Here are 11 crystals that contain arsenic. We calculated their elastic constant C11 and bulk modulus with HSE06, using the unnamed plane-wave code. Don't count the mean atomic mass as a result. It comes from the formula alone. These results say nothing about whether the crystals can be made. Some of them have only been proposed on paper.

```
crystal	mean atomic mass (u)	C11 (GPa)	bulk modulus (GPa)
Ta6As5P (P-62m)	124.27	279.6	196
AgAsN2 (I-42d)	52.70	217.7	147
GaB2SbAs2 (P3m1)	60.49	204.7	99
SrIrAs (P6_3/mmc)	118.25	203.0	91
AlB2SbAs2 (P3m1)	53.37	201.6	99
Sr2NiCuAs2 (P-6m2)	74.55	132.6	66
SrTaNiAs2 (I-4m2)	95.42	132.3	77
SrTiNiAs2 (I-4m2)	68.80	128.4	71
Al2GaSbAs2 (P3m1)	65.88	123.9	66
ZnGa2SiAs4 (I-42m)	66.57	118.8	74
ZnAl2SiAs4 (I-42m)	55.89	118.0	76
```

For the elastic constant C11, the two ends are Ta6As5P at 279.6 GPa and ZnAl2SiAs4 at 118.0 GPa. Put the elastic constant C11 next to the bulk modulus. Mostly, when one goes up, so does the other. The trend isn't perfect. Compare Sr2NiCuAs2 with ZnAl2SiAs4. Elastic constant C11: 132.6 GPa and 118.0 GPa. Bulk modulus: 66 GPa and 76 GPa. So Sr2NiCuAs2 has the higher elastic constant C11, but its bulk modulus is lower. Now group them. Crystals that contain nickel: 3 of them, mean elastic constant C11 131.1 GPa. All the others: mean elastic constant C11 183.4 GPa.